Table of maximum gap near the Fermi level and maximum atomic spin moment for point defects in crystals that contain fluorine

For 8 point defects in crystals that contain fluorine, we report the maximum gap near the Fermi level and maximum atomic spin moment as obtained from calculations with r2SCAN, run in GPAW.

| crystal | crystal structure | defect | max. gap near the Fermi level (eV) | max. spin moment of an atom (μB) |
|---|---|---|---|---|
| K2GeF6 | P-3m1 | K vacancy, cell of 26 atoms | 7.2 | 0.065 |
| BaSr3F8 | Pm-3m | F vacancy, cell of 23 atoms | 5.5 | 0.032 |
| SrClF | P4/nmm | Se-doped, cell of 24 atoms | 4.2 | 0.358 |
| SrF2 | fluorite | H interstitial, cell of 25 atoms | 4.0 | 0.260 |
| CaMgF4 | I4_1md | Cu-doped, cell of 24 atoms | 3.6 | 0.805 |
| NaIO2F2 | Cmcm | Hg-doped, cell of 24 atoms | 2.5 | 0.400 |
| NaAuF4 | I4/mcm | F interstitial, cell of 25 atoms | 2.1 | 0.383 |
| KIF4 | I4/mcm | Te-doped, cell of 24 atoms | 1.6 | 0.397 |

The maximum gap near the Fermi level is largest for the K vacancy in K2GeF6, with 7.2 eV, and smallest for Te-doped KIF4, with 1.6 eV. Looking at the maximum gap near the Fermi level and the maximum atomic spin moment side by side, one tends to fall as the other rises: a larger maximum gap near the Fermi level mostly comes with a smaller maximum atomic spin moment. An example that runs the other way is Cu-doped CaMgF4, whose maximum gap near the Fermi level of 3.6 eV is larger than the 2.1 eV of the F interstitial in NaAuF4, while its maximum atomic spin moment, 0.805 μB, is larger than the 0.383 μB found for the F interstitial in NaAuF4.